Computed mean nearest-neighbour distance, density and formation energy for crystals that contain indium

We calculated the mean nearest-neighbour distance, density and formation energy of 12 crystals that contain indium with PBEsol, using CP2K, and collect the results here.

```
crystal         structure  mean nearest-neighbour distance (Å)  density (g/cm³)  formation energy (eV/atom)
Ga3InP4             P-4m2                                 2.39            4.304                       -0.35
Sr3Al6In2CdSb3       P31m                                 2.82            4.451                       -0.18
InAlSb2             P-4m2                                 2.74            4.895                       -0.07
Al3Ga2InN6             Cm                                 1.93            4.955                       -0.92
In2SnTe             I-42d                                 2.85            5.349                       -0.10
GaIn2As3             P3m1                                 2.56            5.377                       -0.19
Ga3InSb4            P-4m2                                 2.70            5.457                       -0.08
GaInSb2               R3m                                 2.73            5.460                       -0.08
Sc2InN3              C2/m                                 2.23            5.817                       -1.36
Ga2InN3              P3m1                                 1.98            6.338                       -0.35
InAuTe2              P3m1                                 2.76            7.038                       -0.09
InCuW2O8             C2/c                                 1.89            8.091                       -1.91
```

If you sort the crystals by mean nearest-neighbour distance, the formation energy mostly increases along with it, though a few crystals break the pattern. Compare Sr3Al6In2CdSb3 and Ga3InSb4. The mean nearest-neighbour distance is larger for Sr3Al6In2CdSb3 (2.82 Å against 2.70 Å), but the formation energy of Sr3Al6In2CdSb3 is lower (-0.18 eV/atom against -0.08 eV/atom), contrary to the trend. In this table, In2SnTe has the largest mean nearest-neighbour distance, at 2.85 Å, and InCuW2O8 the smallest, at 1.89 Å.